# Computed density and lattice parameter a of crystals of space group R3 that contain oxygen

18 crystals of space group R3 that contain oxygen, each with its density and lattice parameter a. The numbers come from my PET-OMAD-S+D3(BJ) calculations in UPET.

```
crystal,density (g/cm³),a (Å)
Ga3InO6,6.8,5.11
MgCdSn2O6,6.6,5.37
AlGaIn2O6,6.5,5.22
Li2BiSbO6,6.4,5.31
Li2TaNbO6,6.2,5.08
Li2BiAsO6,6.1,5.15
Li2NbBiO6,6.1,5.29
NaLiTaNbO6,6.0,5.29
Li2BiPO6,5.9,5.02
Al2GaInO6,5.8,5.00
NaLiTaVO6,5.7,5.17
LaSc2GaO6,5.5,5.37
La3ScO6,5.5,5.98
Sc3InO6,4.9,5.33
Al3GaO6,4.7,4.81
NaLiNb2O6,4.7,5.29
Sc2TiGeO6,4.4,5.26
Li7SbO6,3.5,5.48
```

There is no obvious link between the lattice parameter a and the density in these data.